**Crystals with the rock-salt structure that contain bromine compared by entropy at 298 K and elastic constant C44**

Using UPET 0.3.1 and PET-OMAD-S, the entropy at 298 K and elastic constant C44 were calculated for 6 crystals with the rock-salt structure that contain bromine, as listed in the table below.

| crystal | entropy at 298 K (J/(K·mol of atoms)) | C44 (GPa) |
|---|---|---|
| LiBr | 36.2 | 19.7 |
| NaBr | 43.4 | 9.5 |
| KBr | 48.9 | 4.9 |
| RbBr | 54.4 | 4.0 |
| CsBr | 59.0 | 3.0 |
| TlBr | 61.7 | 2.4 |

TlBr has the highest entropy at 298 K in the table, at 61.7 J/(K·mol of atoms), and LiBr the lowest, at 36.2 J/(K·mol of atoms). Here the ranking by entropy at 298 K is the exact reverse of the ranking by elastic constant C44.